Bulk moduli for a set of crystals of space group P2_13

For 6 crystals of space group P2_13, the table gives the bulk moduli as calculated with LDA. The calculations were run in the unnamed plane-wave code. The mean atomic mass in the table is not a result of the calculations. It follows directly from the formula.

| crystal | mean atomic mass (u) | bulk modulus (GPa) |
|---|---|---|
| NiSi | 43.4 | 213 |
| SiRh | 65.5 | 259 |
| CoGe | 65.8 | 197 |
| AlPd | 66.7 | 178 |
| PdAsSe | 86.8 | 123 |
| MgPt | 109.7 | 137 |

As a rule, a higher bulk modulus goes with a lower mean atomic mass in this table, with some exceptions. SiRh and NiSi go against this. The bulk modulus of SiRh is higher (259 GPa against 213 GPa), but its mean atomic mass is higher than that of NiSi (65.5 u against 43.4 u). The lowest bulk modulus belongs to PdAsSe, at 123 GPa. The highest belongs to SiRh, at 259 GPa.